### The band gap and effective electron mass of crystals that contain sulfur

For 10 crystals that contain sulfur, the table gives the band gap and effective electron mass. The values come from calculations with r2SCAN+rVV10, carried out in the unnamed code. The formula alone fixes the mean atomic mass listed in the table.

| crystal | structure | band gap (eV) | electron mass (mₑ) | mean atomic mass (u) |
|---|---|---|---|---|
| W3MoS8 | P-6m2 | 0.95 | 0.657 | 75.3 |
| ZnCd2S3 | Imm2 | 1.75 | 0.164 | 64.4 |
| H8C16S3 | P2_12_12_1 | 2.92 | 3.583 | 11.0 |
| Zn2HgS3 | P1 | 1.15 | 0.191 | 71.3 |
| Mg5TeSe3S | Imm2 | 2.37 | 0.251 | 51.8 |
| PdSiS3 | C2/m | 1.33 | 0.547 | 46.1 |
| As4Te3S3 | R3m | 0.32 | 0.229 | 77.9 |
| Ge2SeS | P1 | 1.16 | 0.277 | 64.1 |
| Cr2CdS4 | spinel | 1.28 | 0.296 | 49.2 |
| ZrPdS4 | P2/m | 0.32 | 0.384 | 54.3 |

As a rule, a higher mean atomic mass goes with a smaller band gap, though the rule need not hold for every pair. One exception is Zn2HgS3. Its mean atomic mass of 71.3 u exceeds the 54.3 u of ZrPdS4, but its band gap (1.15 eV) is larger than that of ZrPdS4 (0.32 eV). The tendency also fails for ZnCd2S3 and Cr2CdS4. The mean atomic mass is higher for ZnCd2S3 (64.4 u) than for Cr2CdS4 (49.2 u). The band gap, by contrast, is larger for ZnCd2S3 (1.75 eV) than for Cr2CdS4 (1.28 eV).